# Tabulated band gap and volume per atom of crystals that contain hafnium

For 10 crystals that contain hafnium, the band gap and volume per atom were calculated with PBEsol in VASP 6.6.1. The results are given in the following table. Calculations of this kind do not establish whether all of these crystals can be made, and some of them exist only on paper.

```json
[
  {"crystal": "Ba3ZrHfO7", "structure": "I4mm", "band gap (eV)": 3.2, "volume per atom (Å³)": 15.761},
  {"crystal": "ZrHf3S8", "structure": "Pmmm", "band gap (eV)": 0.0, "volume per atom (Å³)": 19.277},
  {"crystal": "HfSi2SnO8", "structure": "Fmm2", "band gap (eV)": 3.5, "volume per atom (Å³)": 23.221},
  {"crystal": "Hf2Nb3CN4", "structure": "Immm", "band gap (eV)": 0.0, "volume per atom (Å³)": 10.980},
  {"crystal": "LaScHf2O7", "structure": "C2/c", "band gap (eV)": 4.1, "volume per atom (Å³)": 15.891},
  {"crystal": "HfO2", "structure": "P3_221", "band gap (eV)": 4.5, "volume per atom (Å³)": 24.262},
  {"crystal": "MgHfAl2O6", "structure": "I-42m", "band gap (eV)": 2.9, "volume per atom (Å³)": 9.331},
  {"crystal": "HfGeO4", "structure": "I4_1/amd", "band gap (eV)": 4.2, "volume per atom (Å³)": 11.496},
  {"crystal": "HfSn3Se8", "structure": "I-42m", "band gap (eV)": 0.0, "volume per atom (Å³)": 24.937},
  {"crystal": "Hf2TaN3", "structure": "P-6m2", "band gap (eV)": 0.0, "volume per atom (Å³)": 11.262}
]
```

Averaged over the 6 crystals that contain oxygen, the band gap is 3.7 eV. For the others, the average is 0.0 eV. The values of volume per atom do not follow those of band gap in any recognizable pattern here.